Listed below are 15 crystals of the Cu3Au type together with their shear modulus, Fermi velocity, elastic constant C11 and longitudinal speed of sound, as obtained from calculations with PBE in GPAW.

| crystal | shear modulus (GPa) | mean Fermi velocity (×10⁵ m/s) | C11 (GPa) | longitudinal speed of sound (km/s) |
|---|---|---|---|---|
| Al3Ni | 35.9 | 6.9 | 187.7 | 6.3 |
| HfRh3 | 115.0 | 4.1 | 323.4 | 5.3 |
| NbZn3 | 73.5 | 5.3 | 195.3 | 5.3 |
| ZrIr3 | 153.8 | 5.0 | 408.0 | 5.2 |
| Rh3Ge | 57.6 | 2.4 | 247.1 | 5.1 |
| HfIr3 | 157.2 | 4.8 | 418.4 | 4.9 |
| PtW3 | 122.0 | 6.1 | 384.4 | 4.8 |
| TiPt3 | 108.9 | 2.6 | 336.4 | 4.7 |
| AlPt3 | 90.4 | 3.8 | 311.7 | 4.5 |
| MnZn3 | 47.7 | 5.0 | 126.2 | 4.5 |
| YZr3 | 27.7 | 3.5 | 91.8 | 4.3 |
| VAg3 | 28.1 | 3.4 | 111.2 | 3.9 |
| ZnAg3 | 26.9 | 11.7 | 109.8 | 3.7 |
| YSn3 | 17.5 | 6.9 | 69.9 | 3.4 |
| Ag3Hg | 21.8 | 11.9 | 98.2 | 3.1 |

Crystals with a higher longitudinal speed of sound tend to have a higher shear modulus as well, although the relation is not strict. A counterexample is provided by Al3Ni and PtW3. The former has the higher longitudinal speed of sound, 6.3 km/s as opposed to 4.8 km/s, but the lower shear modulus, 35.9 GPa as opposed to 122.0 GPa.

The crystals NbZn3 and ZrIr3 have nearly the same longitudinal speed of sound (5.3 km/s and 5.2 km/s) but clearly different values of shear modulus (73.5 GPa and 153.8 GPa). For the rest of the table the mean longitudinal speed of sound is 4.9 km/s, whereas for the 3 crystals that contain silver it is 3.6 km/s.